Table of volume per atom and density of states near the Fermi level for crystals that contain silver

For 13 crystals that contain silver, the table gives the volume per atom and density of states near the Fermi level as calculated with PBE using VASP. No calculation is needed for the mean atomic mass, which the formula fixes.

```
crystal	structure	mean atomic mass (u)	volume per atom (Å³)	DOS within 0.2 eV of the Fermi level (states/eV per atom)
AlCu3Ag	R3m	65.10	13.975	0.30
In3Ag3BiSb	Pm	124.85	25.399	0.44
In3Ag7	C2	109.95	19.363	0.27
Cu2AgAuSn4	P3m1	113.35	21.573	0.37
CuAgPtIr	P3m1	139.68	15.016	1.12
Al2AgPtRu2	P4mm	93.18	14.800	0.48
InCuAg2	P3m1	98.53	18.032	0.27
AgHg	CsCl type	154.23	20.538	0.27
Cu3Ag3SnSb	Pmm2	94.34	17.411	0.23
CuAg2Bi	P3m1	122.07	20.552	0.37
Mg4CdAg5	P4/mmm	74.90	18.691	0.28
AlCo2Ag2P	P3m1	65.26	14.654	0.70
KAgBr3	R3c	77.34	31.091	0.33
```

In this table, the volume per atom and the density of states near the Fermi level show no clear relation. Of the crystals listed, CuAgPtIr has the highest density of states near the Fermi level, at 1.12 states/eV per atom, and Cu3Ag3SnSb the lowest, at 0.23 states/eV per atom.